### Density, lattice parameter a and band gap of crystals of space group P3m1 that contain sulfur

The density, lattice parameter a and band gap of 10 crystals of space group P3m1 that contain sulfur were calculated with optB88-vdW in CP2K 2026.2 and are listed below. Unlike the other columns, the mean atomic mass is not a result of the calculations but of the formula.

| crystal | mean atomic mass (u) | density (g/cm³) | a (Å) | band gap (eV) |
|---|---|---|---|---|
| Zr2WSnS8 | 62 | 4.74 | 3.591 | 0.000 |
| BaTiS3 | 56 | 3.87 | 4.381 | 0.670 |
| Hf2MoSnS8 | 69 | 5.31 | 3.585 | 0.000 |
| Hf2Se3S | 104 | 6.98 | 3.735 | 0.536 |
| TaW2MoS8 | 75 | 6.63 | 3.235 | 0.000 |
| NbWSeS3 | 75 | 6.34 | 3.298 | 0.000 |
| BaHfS3 | 82 | 5.36 | 4.487 | 1.464 |
| TiMoSeS3 | 53 | 4.48 | 3.311 | 0.000 |
| W2Te3S | 130 | 8.84 | 3.490 | 0.269 |
| BaZrS3 | 65 | 4.16 | 4.530 | 1.214 |

In most cases, the crystal with the larger lattice parameter a also has the larger band gap. Counterexample: Zr2WSnS8 and W2Te3S. Lattice parameter a: 3.591 Å and 3.490 Å. Band gap: 0.000 eV and 0.269 eV. So Zr2WSnS8 has the larger lattice parameter a and yet the smaller band gap. Average band gap of the 3 crystals that contain barium: 1.116 eV. Of the others: 0.115 eV.